## Calculated elastic constant C13, elastic constant C44 and formation energy for crystals of space group P4/nmm

We run PBEsol calculations in VASP on 9 crystals of space group P4/nmm and collect their elastic constant C13, elastic constant C44 and formation energy in the table below.

```json
[
  {"crystal": "BaLiTeF", "C13 (GPa)": 29.6, "C44 (GPa)": 30, "formation energy (eV/atom)": -2.351},
  {"crystal": "TaMoN", "C13 (GPa)": 187.3, "C44 (GPa)": 148, "formation energy (eV/atom)": -0.909},
  {"crystal": "SrHF", "C13 (GPa)": 31.2, "C44 (GPa)": 29, "formation energy (eV/atom)": -2.256},
  {"crystal": "CsZnBi", "C13 (GPa)": 9.8, "C44 (GPa)": 6, "formation energy (eV/atom)": -0.262},
  {"crystal": "MgTlBi", "C13 (GPa)": 19.1, "C44 (GPa)": 4, "formation energy (eV/atom)": -0.166},
  {"crystal": "KZnSb", "C13 (GPa)": 15.5, "C44 (GPa)": 10, "formation energy (eV/atom)": -0.344},
  {"crystal": "SrSnP", "C13 (GPa)": 11.4, "C44 (GPa)": 19, "formation energy (eV/atom)": -0.770},
  {"crystal": "CsLiS", "C13 (GPa)": 15.9, "C44 (GPa)": 15, "formation energy (eV/atom)": -1.233},
  {"crystal": "CsLiSe", "C13 (GPa)": 13.9, "C44 (GPa)": 11, "formation energy (eV/atom)": -1.211}
]
```

Elastic constant C44 and formation energy tend to pull in opposite directions here: a higher elastic constant C44 usually comes with a lower formation energy. Not every pair follows it. TaMoN has an elastic constant C44 of 148 GPa and SrHF one of 29 GPa, but the formation energy of TaMoN is -0.909 eV/atom, which is higher than the -2.256 eV/atom of SrHF. Averaging the formation energy over the 3 crystals that contain lithium gives -1.598 eV/atom. Over the remaining crystals it gives -0.784 eV/atom. Of all these crystals, BaLiTeF shows the lowest formation energy at -2.351 eV/atom, while MgTlBi reaches -0.166 eV/atom, the highest formation energy here.